This memo covers 6 films that contain antimony. Their mean nearest-neighbour distance, electron affinity and band gap were calculated with VASP 6.6.1 using PBE, and the results are tabulated below.

```
crystal             crystal structure    film  mean nearest-neighbour distance (Å)  electron affinity (eV)  band gap (eV)
CdSnSb2(11-20)                    R3m   4.7 Å                                2.787                     4.2          0.708
In2SbAs(11-20)                   P3m1   6.8 Å                                2.715                     4.2          0.774
Ga5Sb2As3(100)                     C2  18.8 Å                                2.546                     3.7          0.671
Al2InSb2As(010)                    Cm   4.4 Å                                2.550                     3.7          1.407
Na2BiSbO4(100)                     C2   8.8 Å                                2.125                     3.8          1.806
Al2In3SbAs4(11-20)                R3m   8.6 Å                                2.576                     3.9          1.022
```

At the top of the range for mean nearest-neighbour distance is CdSnSb2(11-20), with 2.787 Å. At the bottom is Na2BiSbO4(100), with 2.125 Å. Crystals whose electron affinity is larger mostly show a larger mean nearest-neighbour distance as well. Na2BiSbO4(100) and Al2InSb2As(010) are an exception: the electron affinity of Na2BiSbO4(100) is larger (3.8 eV against 3.7 eV), but its mean nearest-neighbour distance of 2.125 Å is smaller than that of Al2InSb2As(010) (2.550 Å).